### Point defects in crystals that contain tin: change in volume per atom, distance to the site's neighbours and substitution energy

This screening covers 13 point defects in crystals that contain tin. For each crystal, the change in volume per atom, distance to the site's neighbours and substitution energy were computed at the PBE+D3(BJ) level using VASP 6.6.1.

```json
[
  {"crystal": "PtSnSe3S", "crystal structure": "P3m1", "defect": "Br-doped, cell of 24 atoms", "change in volume (%)": 4.1, "mean distance to neighbours (Å)": 2.891, "substitution energy (eV)": 0.016},
  {"crystal": "PtSnSe2S2", "crystal structure": "P2/m", "defect": "Nb-doped, cell of 24 atoms", "change in volume (%)": 2.1, "mean distance to neighbours (Å)": 2.582, "substitution energy (eV)": -0.495},
  {"crystal": "NbSn3Se2S6", "crystal structure": "P-3m1", "defect": "I-doped, cell of 36 atoms", "change in volume (%)": 2.0, "mean distance to neighbours (Å)": 3.041, "substitution energy (eV)": 0.010},
  {"crystal": "Sn5Se9S", "crystal structure": "P3m1", "defect": "Cl-doped, cell of 45 atoms", "change in volume (%)": 0.4, "mean distance to neighbours (Å)": 2.814, "substitution energy (eV)": -0.699},
  {"crystal": "TiSn3Se5S3", "crystal structure": "P3m1", "defect": "Sb-doped, cell of 36 atoms", "change in volume (%)": 0.3, "mean distance to neighbours (Å)": 2.692, "substitution energy (eV)": 0.841},
  {"crystal": "Sn2TeSeS2", "crystal structure": "P3m1", "defect": "Sb-doped, +1% biaxial strain in the (0001) plane, cell of 24 atoms", "change in volume (%)": -0.1, "mean distance to neighbours (Å)": 3.024, "substitution energy (eV)": 0.574},
  {"crystal": "SnPb2I4Br2", "crystal structure": "P3m1", "defect": "Cl-doped, cell of 36 atoms", "change in volume (%)": -0.5, "mean distance to neighbours (Å)": 2.926, "substitution energy (eV)": -0.158},
  {"crystal": "HfSnS4", "crystal structure": "P2/m", "defect": "La-doped, +1.5% biaxial strain in the (100) plane, cell of 24 atoms", "change in volume (%)": -0.6, "mean distance to neighbours (Å)": 2.821, "substitution energy (eV)": 0.740},
  {"crystal": "PtSn2S6", "crystal structure": "P-3m1", "defect": "As-doped, cell of 36 atoms", "change in volume (%)": -0.7, "mean distance to neighbours (Å)": 2.481, "substitution energy (eV)": 0.859},
  {"crystal": "TiSnSeS3", "crystal structure": "P3m1", "defect": "V-doped, cell of 24 atoms", "change in volume (%)": -0.9, "mean distance to neighbours (Å)": 2.476, "substitution energy (eV)": 1.679},
  {"crystal": "MoSnS4", "crystal structure": "P-6m2", "defect": "V-doped, cell of 24 atoms", "change in volume (%)": -0.9, "mean distance to neighbours (Å)": 2.408, "substitution energy (eV)": -0.089},
  {"crystal": "SnTeS", "crystal structure": "P3m1", "defect": "As-doped, cell of 24 atoms", "change in volume (%)": -1.4, "mean distance to neighbours (Å)": 2.776, "substitution energy (eV)": 1.029},
  {"crystal": "SnO", "crystal structure": "P4/nmm", "defect": "Al-doped, cell of 32 atoms", "change in volume (%)": -2.5, "mean distance to neighbours (Å)": 1.831, "substitution energy (eV)": -1.205}
]
```

Within this set, the change in volume per atom does not follow the substitution energy in any evident way. Of all crystals listed, V-doped TiSnSeS3 has the highest substitution energy (1.679 eV). Al-doped SnO has the lowest substitution energy (-1.205 eV). All defects are neutral. Their energies refer to atoms exchanged with the pure elements.